# Crystals of space group I-4m2: maximum zone-centre phonon frequency without LO shift, minimum optical phonon frequency and density

Below are 9 crystals of space group I-4m2 with their maximum zone-centre phonon frequency without LO shift, minimum optical phonon frequency and density, all calculated with r2SCAN using VASP 6.6.1.

```
crystal   max. phonon at Γ, no LO shift (cm⁻¹)  min. optical phonon at Γ (cm⁻¹)  density (g/cm³)
ScAl2N3                                    764                           213.53             3.33
Si5Ge                                      504                           124.21             2.87
Al3As2P                                    435                           101.17             3.29
AlIn4P5                                    414                            57.21             4.33
Si2Ge3Sn                                   392                            64.94             4.60
Al2InSb3                                   329                            51.28             4.72
In3SbP2                                    306                            46.18             5.10
MgScSe2I                                   292                            34.32             3.96
Hg3Te2Se                                   147                            15.52             7.72
```

Hg3Te2Se has the highest density in the table, 7.72 g/cm³. Si5Ge has the lowest density, 2.87 g/cm³. Where the maximum zone-centre phonon frequency without LO shift is higher, the density tends to be lower. An exception: Si2Ge3Sn has a higher maximum zone-centre phonon frequency without LO shift than MgScSe2I (392 cm⁻¹ against 292 cm⁻¹), and still its density of 4.60 g/cm³ is higher than that of MgScSe2I, 3.96 g/cm³.